Lattice parameter b, lattice parameter a and density of crystals of space group Immm that contain carbon

Listed here are 17 crystals of space group Immm that contain carbon with their lattice parameter b, lattice parameter a and density. The values come from calculations with PET-MAD-S 1.6, run in UPET.

```
crystal    b (Å)  a (Å)  density (g/cm³)
Sc3RuC4   4.4917   3.31             5.12
NbV2CN2   4.2730   2.98             6.80
Zr2NbC3   4.6266   3.27             6.96
ZrNb2C3   4.5530   3.21             7.36
Zr2HfCN2  4.6105   3.26             9.03
TaV2C3    4.2938   3.02             9.07
TaNb2CN2  4.4204   3.12            10.20
ZrHf2C3   4.6668   3.30            10.54
Hf2VCN2   4.3956   3.16            11.27
Ta3V2C5   4.3688   3.08            11.34
TiTa2C3   4.4191   3.12            11.42
Hf2NbCN2  4.4743   3.20            11.65
Ta3Nb2C5  4.4699   3.16            11.71
Ta2VC3    4.3857   3.09            11.91
Hf2TaC3   4.5677   3.23            13.29
Ta4WC5    4.4394   3.14            14.70
Ta3W2C5   4.4169   3.13            14.96
```

The lattice parameter a ranges from 2.98 Å for NbV2CN2 to 3.31 Å for Sc3RuC4. In most cases, a crystal whose lattice parameter b is larger also has a larger lattice parameter a.

Against the trend, Zr2HfCN2 combines a larger lattice parameter b than Sc3RuC4 (4.6105 Å versus 4.4917 Å) with a smaller lattice parameter a (3.26 Å versus 3.31 Å). In the comparison of TaNb2CN2 with Hf2VCN2, too, the tendency does not hold. With 4.4204 Å, TaNb2CN2 has the larger lattice parameter b of the two (Hf2VCN2: 4.3956 Å), yet its lattice parameter a of 3.12 Å is smaller than the 3.16 Å found for Hf2VCN2. Averaged over the 5 crystals that contain vanadium, the lattice parameter a is 3.07 Å, against 3.20 Å for the rest.